## Table of calculated change in volume per atom, substitution energy and distance to the site's neighbours: barium-doped crystals

We calculate the change in volume per atom, substitution energy and distance to the site's neighbours of 9 barium-doped crystals with PBE, using VASP, and collect the values in the table below.

\begin{tabular}{lrrrrr}
\hline
crystal & crystal structure & defect & change in volume (\%) & substitution energy (eV) & mean distance to neighbours (Å) \\
\hline
Rb & bcc & Ba-doped, cell of 32 atoms & -1.13 & 0.537 & 4.868 \\
CsMgCl3 & P6\_3/mmc & Ba-doped, cell of 30 atoms & 0.15 & 1.767 & 3.739 \\
Cs2SnCl6 & Fm-3m & Ba-doped, cell of 36 atoms & -3.52 & -1.111 & 3.529 \\
KAuC2N2 & R-3 & Ba-doped, cell of 36 atoms & -0.61 & -0.244 & 2.825 \\
SrCu2O2 & I4\_1/amd & Ba-doped, cell of 30 atoms & 1.94 & 0.127 & 2.813 \\
CsHF2 & I4/mcm & Ba-doped, cell of 32 atoms & 2.16 & 0.726 & 2.751 \\
CsKF2 & P4/mmm & Ba-doped, cell of 32 atoms & 1.51 & -0.096 & 2.649 \\
LaNdH6 & R-3m & Ba-doped, cell of 32 atoms & 4.13 & 1.858 & 2.559 \\
ScN & rock salt & Ba-doped, cell of 32 atoms & 5.66 & 8.309 & 2.504 \\
\hline
\end{tabular}

- The highest substitution energy belongs to Ba-doped ScN (8.309 eV), the lowest to Ba-doped Cs2SnCl6 (-1.111 eV).
- Ranking the crystals by change in volume per atom and by substitution energy gives broadly similar orders, with a larger change in volume per atom usually meaning a higher substitution energy.
- Counter to this tendency, the substitution energy of Ba-doped SrCu2O2 (0.127 eV) is lower than that of Ba-doped CsMgCl3 (1.767 eV), even though the change in volume per atom of Ba-doped SrCu2O2 is larger (1.94 % vs 0.15 %).

The defect energies refer to neutral defects, with atoms exchanged with the pure elements.